Band gaps of crystals that contain strontium

Calculated values only: band gaps of 6 crystals that contain strontium, obtained with Quantum ESPRESSO at the WC level. The crystal structures were relaxed beforehand with LDA. The column for mean atomic mass is taken from the formula of each crystal.

```
crystal             mean atomic mass (u)  band gap (eV)
SrH2 (rutile)                         30           2.18
Sr2ZrHfS2O4 (I4/m)                    57           2.54
Sr2HfTiO6 (Amm2)                      50           2.58
Sr2ZrSnS2O4 (I4/m)                    51           2.75
Sr2TiNbO6 (P4/mmm)                    41           0.00
BaSrTi2O6 (Fm-3m)                     42           1.92
```

Sorting by band gap puts the crystals roughly, but not strictly, in order of rising mean atomic mass. Not every pair fits. SrH2 has 2.18 eV for the band gap and Sr2TiNbO6 has 0.00 eV, but the mean atomic mass of SrH2 (30 u) is lower than that of Sr2TiNbO6 (41 u). The 3 crystals that contain titanium have a mean band gap of 1.50 eV. The others average 2.49 eV. Of all entries, Sr2ZrSnS2O4 has the largest band gap (2.75 eV) and Sr2TiNbO6 the smallest (0.00 eV).